I ran optB86b-vdW calculations in VASP for 6 sheets that contain sulfur. The table gives the resulting effective hole mass and ionisation energy for each of them. For the structures themselves I relied on a prior relaxation with PBE+D3(BJ).

| crystal | form | hole mass (mₑ) | ionisation energy (eV) |
|---|---|---|---|
| HfS2 | single layer | 0.25 | 6.470 |
| ZrS2 | single layer | 0.26 | 6.514 |
| SnS2 | 2 layers | 0.45 | 6.849 |
| MoS2 | 2 layers | 0.99 | 5.586 |
| WSeS | 2 layers | 1.13 | 5.215 |
| Mo2Se3S | 2 layers | 1.38 | 5.557 |

No crystal in the table has an effective hole mass above that of Mo2Se3S (1.38 mₑ) or below that of HfS2 (0.25 mₑ). In most cases, the crystals whose effective hole mass is larger are those whose ionisation energy is lower. Not every pair fits. The ionisation energy of SnS2 is higher than that of HfS2 (6.849 eV against 6.470 eV), although the effective hole mass of SnS2 is larger (0.45 mₑ against 0.25 mₑ).